Calculated change in volume per atom and distance to the site's neighbours of point defects in crystals that contain tantalum

This table shows the change in volume per atom and distance to the site's neighbours of 9 point defects in crystals that contain tantalum. None of the values is measured: all were calculated in MACE with MACE-MPA-0.

| crystal | crystal structure | defect | change in volume (%) | mean distance to neighbours (Å) |
|---|---|---|---|---|
| TaNbN2 | Pmm2 | 25% C | 1.481 | 2.239 |
| TaV2 | I4_1/amd | 6.25% Hf, −1.5% biaxial strain in the (001) plane | 1.560 | 2.581 |
| Ta3BeGa | Cmmm | Al-doped, cell of 30 atoms | 0.065 | 2.695 |
| TaW2N3 | Amm2 | 16.7% C, −1.5% biaxial strain in the (100) plane | -0.062 | 2.162 |
| TaNb2BiO10 | Amm2 | Hf-doped, cell of 28 atoms | 0.804 | 2.017 |
| Hf3TaC4 | P4/mmm | Zr-doped, cell of 32 atoms | 1.136 | 2.343 |
| TaNbAl6 | C2/m | 2.78% Ge | -0.107 | 2.799 |
| Li2TaNbO6 | R-3 | W-doped, cell of 40 atoms | -0.051 | 1.963 |
| TaNbC2 | P-6m2 | V-doped, cell of 32 atoms | -0.791 | 2.084 |

The change in volume per atom ranges from -0.791 % for V-doped TaNbC2 to 1.560 % for TaV2 with 6.25% Hf. If we compare the change in volume per atom with the distance to the site's neighbours, no clear pattern appears in this set of crystals.